This table contains 13 crystals of space group Cm that contain tin. Their formation energy, density and volume per atom were not taken from experiment but calculated with PET-OMAD-S in UPET. The mean atomic mass is not a calculated result but follows directly from the chemical formula.

| crystal | formation energy (eV/atom) | density (g/cm³) | volume per atom (Å³) | mean atomic mass (u) |
|---|---|---|---|---|
| Si4SnC5 | -0.009 | 4.276 | 11.30 | 29.11 |
| Si4GeSnPbC5 | 0.488 | 5.735 | 13.78 | 47.58 |
| Si8SnC3 | 0.136 | 3.404 | 15.42 | 31.62 |
| Si2SnPbC2 | 0.397 | 6.213 | 18.09 | 67.68 |
| Si2Ge3Sn | 0.053 | 4.640 | 23.43 | 65.46 |
| GeSnSb4S8 | -0.239 | 4.556 | 24.34 | 66.78 |
| Na2ZnSnSe3S | -0.721 | 4.166 | 24.87 | 62.38 |
| Si3Ge6Sn2Pb | 0.109 | 5.333 | 25.03 | 80.39 |
| Ge11Sn3 | 0.030 | 5.443 | 25.17 | 82.50 |
| Ge3Sn | 0.042 | 5.458 | 25.60 | 84.15 |
| Si3GeSn3 | 0.098 | 4.685 | 25.98 | 73.29 |
| Sn5Sb | -0.016 | 7.313 | 27.07 | 119.22 |
| Ge7Sn3Pb2 | 0.143 | 6.198 | 28.55 | 106.58 |

- Among the listed crystals, the volume per atom of Ge7Sn3Pb2 is largest and that of Si4SnC5 is smallest, with 28.55 Å³ and 11.30 Å³ respectively.
- A tendency is seen for the mean atomic mass to be higher where the volume per atom is larger.
- Against this tendency, the mean atomic mass of Na2ZnSnSe3S (62.38 u) is lower than that of Si2SnPbC2 (67.68 u), even though the volume per atom of Na2ZnSnSe3S (24.87 Å³) is larger than that of Si2SnPbC2 (18.09 Å³).
- Likewise, a larger volume per atom is obtained for Si3GeSn3 than for Ge11Sn3 (25.98 Å³ against 25.17 Å³), while the mean atomic mass of Si3GeSn3, at 73.29 u, is lower than the 82.50 u computed for Ge11Sn3.
- Of the crystals listed, 4 contain carbon. Their mean volume per atom is 14.65 Å³, against 25.56 Å³ for the remaining entries.